Calculations with MACE-MPA-0 in MACE gave Young's modulus and longitudinal speed of sound for 16 crystals that contain oxygen, as tabulated below.

```
crystal	structure	Young's modulus (GPa)	longitudinal speed of sound (km/s)
YMgNO	P4/mmm	275.53	8.1
LuScO3	R3	208.84	6.2
Sr2ScMnO5F	Pmmm	204.60	7.0
IrWO4	P2_1/c	192.59	5.6
LaAlGa2O6	R3	170.55	6.5
NbRhIr2O8	Imm2	167.98	6.0
AlIn5WO12	P1	160.48	5.8
ZnIn4CuO8	F-43m	132.89	5.4
Ba2TlRuO6	Fm-3m	123.84	4.8
Ta2SbAsO8	P1	111.98	4.4
ScIn3O6	Cm	102.88	5.5
Ba2Sn3O8	C2/m	90.89	4.9
ZnGe3O4	Cmmm	77.14	5.9
Ca2SeSO6	Pmn2_1	71.48	5.5
K4Zn3CdO6	P1	63.92	4.8
KZrTiSnO6	Cm	47.11	4.7
```

The table shows a tendency for Young's modulus to be higher where longitudinal speed of sound is higher. Compare ZnGe3O4 and ZnIn4CuO8: ZnGe3O4 has the higher longitudinal speed of sound (5.9 km/s, 5.4 km/s), yet its Young's modulus of 77.14 GPa is lower than that of ZnIn4CuO8, 132.89 GPa.

Values of Young's modulus range from 47.11 GPa for KZrTiSnO6 to 275.53 GPa for YMgNO. The 3 crystals that contain zinc have a mean Young's modulus of 91.32 GPa. The others average 148.37 GPa.